The table below lists surface energy and density of states near the Fermi level for 16 films that contain thorium. These are calculated values, obtained with PBEsol using the unnamed code.

```json
[
  {"crystal": "ThAg2(11-20)", "crystal structure": "P6/mmm", "film": "12.0 Å", "surface energy (J/m²)": 1.50, "DOS within 0.2 eV of the Fermi level (states/eV per atom)": 1.014},
  {"crystal": "ThSi2(110)", "crystal structure": "I4_1/amd", "film": "4.3 Å", "surface energy (J/m²)": 1.26, "DOS within 0.2 eV of the Fermi level (states/eV per atom)": 0.612},
  {"crystal": "ThAgPO(100)", "crystal structure": "P4/nmm", "film": "5.9 Å", "surface energy (J/m²)": 1.61, "DOS within 0.2 eV of the Fermi level (states/eV per atom)": 0.280},
  {"crystal": "ThTl3(111)", "crystal structure": "Cu3Au type", "film": "5.5 Å", "surface energy (J/m²)": 0.89, "DOS within 0.2 eV of the Fermi level (states/eV per atom)": 1.025},
  {"crystal": "ThSb2(100)", "crystal structure": "P4/nmm", "film": "6.5 Å", "surface energy (J/m²)": 1.19, "DOS within 0.2 eV of the Fermi level (states/eV per atom)": 0.860},
  {"crystal": "ThPb(11-20)", "crystal structure": "R-3m", "film": "7.0 Å", "surface energy (J/m²)": 1.07, "DOS within 0.2 eV of the Fermi level (states/eV per atom)": 1.047},
  {"crystal": "ThB6(311)", "crystal structure": "Pm-3m", "film": "6.2 Å", "surface energy (J/m²)": 2.45, "DOS within 0.2 eV of the Fermi level (states/eV per atom)": 0.314},
  {"crystal": "Th3B2C3(110)", "crystal structure": "P2/m", "film": "10.4 Å", "surface energy (J/m²)": 1.16, "DOS within 0.2 eV of the Fermi level (states/eV per atom)": 0.350},
  {"crystal": "ThBi2(100)", "crystal structure": "P4/nmm", "film": "4.5 Å", "surface energy (J/m²)": 0.84, "DOS within 0.2 eV of the Fermi level (states/eV per atom)": 0.496},
  {"crystal": "ThCoSi3(100)", "crystal structure": "I4mm", "film": "10.3 Å", "surface energy (J/m²)": 1.58, "DOS within 0.2 eV of the Fermi level (states/eV per atom)": 0.420},
  {"crystal": "Th2Ga(101)", "crystal structure": "I4/mcm", "film": "9.1 Å", "surface energy (J/m²)": 1.38, "DOS within 0.2 eV of the Fermi level (states/eV per atom)": 1.160},
  {"crystal": "ThPd(001)", "crystal structure": "Pnma", "film": "14.5 Å", "surface energy (J/m²)": 1.56, "DOS within 0.2 eV of the Fermi level (states/eV per atom)": 0.976},
  {"crystal": "Th3Si2(101)", "crystal structure": "P4/mbm", "film": "5.4 Å", "surface energy (J/m²)": 1.70, "DOS within 0.2 eV of the Fermi level (states/eV per atom)": 1.229},
  {"crystal": "ThGa4Co(110)", "crystal structure": "Cmcm", "film": "8.0 Å", "surface energy (J/m²)": 1.51, "DOS within 0.2 eV of the Fermi level (states/eV per atom)": 0.618},
  {"crystal": "ThNi2P2(100)", "crystal structure": "P4/nmm", "film": "10.2 Å", "surface energy (J/m²)": 1.44, "DOS within 0.2 eV of the Fermi level (states/eV per atom)": 0.533},
  {"crystal": "ThNi(100)", "crystal structure": "Pnma", "film": "13.9 Å", "surface energy (J/m²)": 1.65, "DOS within 0.2 eV of the Fermi level (states/eV per atom)": 0.957}
]
```

I could not see any consistent connection between the densities of states near the Fermi level and the surface energies in this set. Th3Si2(101) has the highest density of states near the Fermi level, at 1.229 states/eV per atom, while ThAgPO(100) has the lowest, at 0.280 states/eV per atom.